Values of elastic constant C33, elastic constant C44, longitudinal speed of sound and Poisson's ratio calculated for crystals that contain nitrogen

Calculations with MACE-MPA-0, carried out in MACE, provided the elastic constant C33, elastic constant C44, longitudinal speed of sound and Poisson's ratio of the 9 crystals that contain nitrogen given in the table.

| crystal | structure | C33 (GPa) | C44 (GPa) | longitudinal speed of sound (km/s) | Poisson's ratio |
|---|---|---|---|---|---|
| LiAu2N | P4/mmm | 93.43 | 14.7 | 3.09 | 0.346 |
| AlGa2AsN2 | P3m1 | 183.61 | 40.0 | 5.47 | 0.303 |
| Cr4MoN5 | R-3m | 205.52 | 76.7 | 5.82 | 0.360 |
| V3Al3N8 | P-6 | 259.41 | 36.2 | 7.63 | 0.371 |
| Y2Si3N4O3 | P-42_1m | 287.42 | 76.0 | 8.30 | 0.266 |
| Al3GaInN5 | R3m | 385.75 | 74.8 | 7.91 | 0.277 |
| Ga4InN5 | R-3m | 400.42 | 91.4 | 6.67 | 0.278 |
| ZrHfW2N4 | P-6m2 | 414.05 | 78.0 | 5.21 | 0.307 |
| TaWMoN3 | R3 | 809.66 | 175.8 | 7.06 | 0.313 |

Where the elastic constant C33 is higher, the elastic constant C44 is mostly higher too. An exception to this trend is Al3GaInN5: its elastic constant C33 is higher than that of Cr4MoN5 (385.75 GPa vs 205.52 GPa), yet its elastic constant C44 is lower (74.8 GPa vs 76.7 GPa). The highest elastic constant C33 in the table is found for TaWMoN3, at 809.66 GPa, and the lowest for LiAu2N, at 93.43 GPa.